## Crystals that contain oxygen: elastic constant C11 and Young's modulus

In this exercise we work with 16 crystals that contain oxygen, whose elastic constant C11 and Young's modulus were computed at the SevenNet-l3i5 level in SevenNet 0.13.0.

| crystal | structure | C11 (GPa) | Young's modulus (GPa) |
|---|---|---|---|
| Zr4GeO10 | R-3m | 318.9 | 207 |
| BaSrHf2O6 | P4/mmm | 321.9 | 242 |
| Cs3NbO8 | I-42m | 45.2 | 20 |
| Li2NbVO6 | R-3 | 236.0 | 197 |
| GaBiTeO6 | P312 | 236.0 | 148 |
| Sr2CdReO6 | Fm-3m | 206.2 | 50 |
| ZnCdO2 | R3m | 146.5 | 69 |
| ZrGeO3 | cubic perovskite | 301.1 | 145 |
| ScInCdO4 | R3m | 192.5 | 102 |
| TiZn2SiO6 | P4/mmm | 338.1 | 214 |
| TaVO4 | I-4m2 | 307.7 | 125 |
| NaLiTa2O6 | R32 | 249.7 | 199 |
| HfZn2SnO6 | R3 | 282.4 | 183 |
| LaTi2TaO8 | I-4m2 | 262.7 | 79 |
| Na2TaNbO6 | R-3 | 235.5 | 143 |
| Sr3LiSbO6 | R-3c | 158.7 | 117 |

The elastic constant C11 ranges from 45.2 GPa for Cs3NbO8 up to 338.1 GPa for TiZn2SiO6. If the rows are compared pairwise, the one with the higher Young's modulus usually also has the higher elastic constant C11. Li2NbVO6 runs against this trend. Its Young's modulus is higher than that of TaVO4 (197 GPa against 125 GPa), yet its elastic constant C11 is lower (236.0 GPa against 307.7 GPa). Averaged over the 3 crystals that contain niobium, the elastic constant C11 comes to 172.2 GPa, compared with 255.6 GPa for the rest.